**Crystals that contain silicon and their calculated elastic constant C13 and Debye temperature**

This table reports calculated elastic constant C13 and Debye temperature for 13 crystals that contain silicon. The calculations used PET-MAD-S 1.6 in UPET 0.3.1.

| crystal | C13 (GPa) | elastic Debye temperature (K) |
|---|---|---|
| SiGeSn2 (P3m1) | 26 | 261 |
| Si4Ge7Sn3 (R3m) | 33 | 312 |
| InSiP (R3m) | 36 | 349 |
| CdSiAs2 (R3m) | 37 | 248 |
| MgSiAs2 (R-3m) | 40 | 403 |
| SiGe3 (P-4m2) | 50 | 355 |
| Si7Ge (I-42m) | 58 | 537 |
| Si7SnC8 (P3m1) | 60 | 936 |
| WSi2 (I4/mmm) | 90 | 582 |
| GeSiC2 (I-42d) | 118 | 874 |
| Hf3Si3N8 (R-3m) | 127 | 664 |
| NbInSi2O8 (I-4m2) | 157 | 662 |
| SiGe5N8 (I-4) | 175 | 692 |

For the majority of entries, a higher Debye temperature is accompanied by a higher elastic constant C13. Si7SnC8 and NbInSi2O8 run counter to this trend. The Debye temperature is 936 K for Si7SnC8 and 662 K for NbInSi2O8, whereas the elastic constant C13 is 60 GPa and 157 GPa, so that the elastic constant C13 of Si7SnC8 is lower despite its higher Debye temperature. The lowest Debye temperature in the table is that of CdSiAs2 (248 K), and the highest Debye temperature is that of Si7SnC8 (936 K).